Calculated volume per atom and band gap of crystals that contain phosphorus

Calculations with r2SCAN+D3(BJ)-ATM in the unnamed plane-wave code were carried out for 19 crystals that contain phosphorus. The resulting volume per atom and band gap are summarized in the table. Unlike the other quantities, the mean atomic mass was not calculated but derived from the formula.

| crystal | mean atomic mass (u) | volume per atom (Å³) | band gap (eV) |
|---|---|---|---|
| Ga6As5P (P3m1) | 69 | 22.064 | 1.08 |
| Ga2AsP (I-42d) | 61 | 21.212 | 1.71 |
| TaNb3P4 (C2) | 73 | 15.758 | 0.00 |
| Ga8Sb7P (F-43m) | 90 | 27.333 | 0.00 |
| Nb2AsP (Pc) | 73 | 16.604 | 0.00 |
| Ca3Ag3As2P (P-6) | 69 | 20.537 | 0.00 |
| AlBPN (P3m1) | 21 | 11.385 | 1.57 |
| Ga3Sb2P (Imm2) | 81 | 25.357 | 0.56 |
| Mg2SiGeP4 (I-4) | 34 | 21.202 | 1.70 |
| In4SbP3 (P-43m) | 84 | 27.628 | 0.38 |
| Ga8SbP7 (F-43m) | 56 | 21.015 | 1.19 |
| Al5GaP6 (P31m) | 33 | 20.314 | 2.04 |
| In7As6P (R3) | 92 | 27.752 | 0.28 |
| Ga3As2P (I-4m2) | 65 | 21.640 | 1.47 |
| B6PN5 (Cm) | 14 | 6.781 | 1.62 |
| Ca3Ag3AsP2 (P-62m) | 65 | 20.071 | 0.00 |
| SrCaZn4P4 (C2/m) | 51 | 19.484 | 1.09 |
| BP (zinc blende) | 21 | 11.566 | 1.40 |
| Ga3AsP2 (Imm2) | 58 | 20.814 | 1.71 |

Values of the volume per atom range from 6.781 Å³ for B6PN5 to 27.752 Å³ for In7As6P. A broad positive relation between mean atomic mass and volume per atom is seen: the crystals with a higher mean atomic mass mostly show a larger volume per atom. An exception to this tendency is provided by TaNb3P4 and Mg2SiGeP4: TaNb3P4 has the higher mean atomic mass of the two (73 u against 34 u), yet its volume per atom (15.758 Å³) is smaller than that of Mg2SiGeP4 (21.202 Å³). A mean volume per atom of 9.911 Å³ is obtained for the 3 crystals that contain boron, and one of 21.799 Å³ for the rest.